Using SIESTA with PBE+D3, we computed lattice parameter a and minimum direct gap for 10 crystals of space group P3m1. The values follow. The mean atomic mass is not a calculated result but follows from the formula.

| crystal | a (Å) | mean atomic mass (u) | minimum direct gap (eV) |
|---|---|---|---|
| AlIn2N3 | 3.41 | 50 | 0.24 |
| Zn3CdSe4 | 4.10 | 78 | 1.00 |
| In4TeSeS2 | 4.09 | 91 | 0.21 |
| ZnCdTe2 | 4.48 | 108 | 0.81 |
| GaInN2 | 3.40 | 53 | 0.25 |
| ZnCdSe2 | 4.15 | 84 | 0.94 |
| CuI | 4.15 | 95 | 1.79 |
| AlGa3P4 | 3.88 | 45 | 1.48 |
| ZnHgSe2 | 4.18 | 106 | 0.18 |
| Zn3CdO4 | 3.34 | 47 | 0.28 |

Crystals whose lattice parameter a is larger tend to have a higher mean atomic mass as well. One case against the tendency is AlGa3P4 versus GaInN2: lattice parameter a 3.88 Å against 3.40 Å, but mean atomic mass 45 u against 53 u, so the mean atomic mass of AlGa3P4 is lower. Of all entries, ZnCdTe2 has the largest lattice parameter a, at 4.48 Å, and Zn3CdO4 the smallest, at 3.34 Å.